Results for crystals that contain selenium: minimum direct gap and volume per atom

This table holds calculated minimum direct gap and volume per atom for 6 crystals that contain selenium. The calculations were done in CP2K 2026.2 at the rev-vdW-DF2 level.

```
crystal,structure,minimum direct gap (eV),volume per atom (Å³)
SnSeS,Pm,0.69,25.3
SnSeS,R3m,0.49,26.1
WMo3Se8,P-6m2,1.28,20.9
WSe3,P4/ncc,0.50,29.5
CdPSe3,R-3,1.23,25.2
CdSe4S,Pmn2_1,0.45,32.0
```

No crystal in the table exceeds the volume per atom of CdSe4S, which is 32.0 Å³, and none falls below that of WMo3Se8, which is 20.9 Å³. As a rule, the minimum direct gap is smaller where the volume per atom is larger, though the rule is not strict. Compare WSe3 with SnSeS (R3m). The volume per atom of WSe3 is larger (29.5 Å³ against 26.1 Å³), while its minimum direct gap is larger (0.50 eV against 0.49 eV), contrary to the tendency. Although SnSeS (Pm) and CdPSe3 agree closely in volume per atom (25.3 Å³, 25.2 Å³), they differ clearly in minimum direct gap (0.69 eV, 1.23 eV).